# The outward shift of the neighbours and defect formation energy of gallium vacancies

Each row of the table is one of 16 gallium vacancies. The outward shift of the neighbours and defect formation energy are given for each. The calculations used SevenNet-l3i5+D3(BJ) and were run in SevenNet.

| crystal | crystal structure | defect | mean outward shift of neighbours (Å) | defect formation energy (eV) |
|---|---|---|---|---|
| ZnGa2O4 | spinel | Ga vacancy, cell of 27 atoms | 0.175 | 9.35 |
| AlGaO3 | R-3 | Ga vacancy, cell of 39 atoms | 0.110 | 8.94 |
| GaAlN2 | P3m1 | Ga vacancy (site 1 of 2), cell of 31 atoms | 0.179 | 7.63 |
| AlGaInN3 | P3m1 | Ga vacancy (site 1 of 2), cell of 35 atoms | 0.267 | 7.43 |
| ScGaInN3 | Imm2 | Ga vacancy, −2.4% biaxial strain in the (001) plane, cell of 29 atoms | 0.316 | 6.74 |
| GaAlP2 | P-4m2 | Ga vacancy, cell of 31 atoms | -0.246 | 3.24 |
| AlGa2P3 | P3m1 | Ga vacancy (site 3 of 4), cell of 47 atoms | -0.271 | 3.10 |
| GaS | P6_3/mmc | Ga vacancy, cell of 31 atoms | -0.107 | 2.93 |
| Ga2In2Se3S | P3m1 | Ga vacancy (next to 1 Ga and 3 Se), cell of 31 atoms | 0.049 | 2.51 |
| Ga6Sb2As3P | Pmm2 | Ga vacancy (site 3 of 6), cell of 23 atoms | -0.309 | 2.47 |
| AlGa6As7 | R3m | Ga vacancy (site 2 of 6), cell of 41 atoms | -0.304 | 2.32 |
| Ga4TeSe2S | P3m1 | Ga vacancy (site 4 of 4), cell of 31 atoms | -0.237 | 2.20 |
| Al2Ga2SbAs3 | R3m | Ga vacancy (next to 4 As), cell of 31 atoms | -0.276 | 2.07 |
| GaInSeS | – | Ga vacancy, sheet, cell of 35 atoms | -0.616 | 1.59 |
| GaInSe2 | P-3m1 | Ga vacancy, cell of 31 atoms | -0.578 | 1.48 |
| GaBP2 | R3m | Ga vacancy, cell of 27 atoms | -0.284 | 0.06 |

- The defect formation energy and the outward shift of the neighbours tend to rise together in this table. A crystal with a higher defect formation energy will most often have a larger outward shift of the neighbours. A few may break the pattern.
- Here is a case that breaks the rule. The Ga vacancy in ZnGa2O4 has a defect formation energy of 9.35 eV, the Ga vacancy in ScGaInN3 one of 6.74 eV. So the defect formation energy is higher for the Ga vacancy in ZnGa2O4. Its outward shift of the neighbours is 0.175 Å, though, and that is smaller than 0.316 Å for the Ga vacancy in ScGaInN3.
- In this set, the Ga vacancy in ScGaInN3 has the largest outward shift of the neighbours: 0.316 Å. The Ga vacancy in GaInSeS lies at the other end, with -0.616 Å.
- The mean outward shift of the neighbours is 0.254 Å for the 3 crystals that contain nitrogen. It is -0.223 Å for the others in the table.

We treat neutral defects only. Their energies assume the atoms come from, or go to, the pure elements.